# Table of maximum gap near the Fermi level and maximum atomic spin moment for point defects in crystals that contain strontium

The table lists maximum gap near the Fermi level and maximum atomic spin moment for 10 point defects in crystals that contain strontium. All values were calculated with PBE in VASP. Before these calculations, all structures had been relaxed with PBEsol.

| crystal | crystal structure | defect | max. gap near the Fermi level (eV) | max. spin moment of an atom (μB) |
|---|---|---|---|---|
| SrCaF4 | R-3m | In-doped, −1.5% biaxial strain in the (0001) plane, cell of 24 atoms | 3.879 | 0.493 |
| Sr2MnO4 | I4/mmm | O interstitial, cell of 29 atoms | 0.426 | 2.515 |
| BaSr2O3 | P-3m1 | Sr vacancy, cell of 23 atoms | 2.846 | 0.194 |
| Ba3Sr3P4O16 | C2/m | N-doped, cell of 26 atoms | 4.125 | 0.502 |
| SrBi2Te4 | – | Bi vacancy, sheet, cell of 27 atoms | 0.999 | 0.361 |
| SrCrO4 | P2_1/c | Y-doped, cell of 24 atoms | 2.469 | 0.463 |
| BaSrBrN | R3m | C-doped, cell of 28 atoms | 0.572 | 0.311 |
| Sr2NCl | R-3m | C-doped, +1% biaxial strain in the (0001) plane, cell of 28 atoms | 0.836 | 0.311 |
| SrTiO3 | R3m | 25% V | 1.343 | 0.650 |
| SrSb2O6 | P-31m | Sb vacancy, cell of 26 atoms | 2.305 | 0.574 |

No clear trend connects maximum atomic spin moment with maximum gap near the Fermi level for these crystals. N-doped Ba3Sr3P4O16 has the largest maximum gap near the Fermi level in the table, 4.125 eV. The O interstitial in Sr2MnO4 has the smallest maximum gap near the Fermi level, 0.426 eV.